The table lists the maximum atomic spin moment and gap between filled and empty levels of 11 point defects in crystals that contain oxygen. All values were calculated with PW91 in SIESTA. The crystal structures were relaxed beforehand with r2SCAN.

```
crystal    crystal structure                                      defect  max. spin moment of an atom (μB)  gap between filled and empty levels (eV)
BPO4                     I-4                  Si-doped, cell of 30 atoms                               0.2                                     0.000
MgCdSn2O6                 R3                  Bi-doped, cell of 40 atoms                               0.1                                     0.000
KPH2SO3                   Cm                 H vacancy, cell of 31 atoms                               0.5                                     0.025
Si2N2O                Cmc2_1                   B-doped, cell of 30 atoms                               0.3                                     0.054
ZrHf2TiO8                I-4                Ti vacancy, cell of 47 atoms                               0.8                                     0.241
HfO2                P4_2/nmc                Hf vacancy, cell of 23 atoms                               0.7                                     0.331
ZrHfO4                 P-4m2                Hf vacancy, cell of 23 atoms                               0.8                                     0.336
Li2GeO3               Cmc2_1                   F-doped, cell of 36 atoms                               0.4                                     0.440
KLiTa2O6                  R3  Ta vacancy (site 1 of 2), cell of 29 atoms                               1.1                                     0.714
LaY2AlO6                  R3                                     8.33% N                               0.7                                     0.750
MgZnGe2O6                 R3                   N-doped, cell of 40 atoms                               0.8                                     1.159
```

As a rule, a larger maximum atomic spin moment comes with a larger gap between filled and empty levels here, with some exceptions. The tendency does not hold for the Ti vacancy in ZrHf2TiO8 and F-doped Li2GeO3. With 0.8 μB, the Ti vacancy in ZrHf2TiO8 has a larger maximum atomic spin moment than F-doped Li2GeO3 (0.4 μB), while its gap between filled and empty levels, 0.241 eV, is smaller than that of F-doped Li2GeO3 (0.440 eV).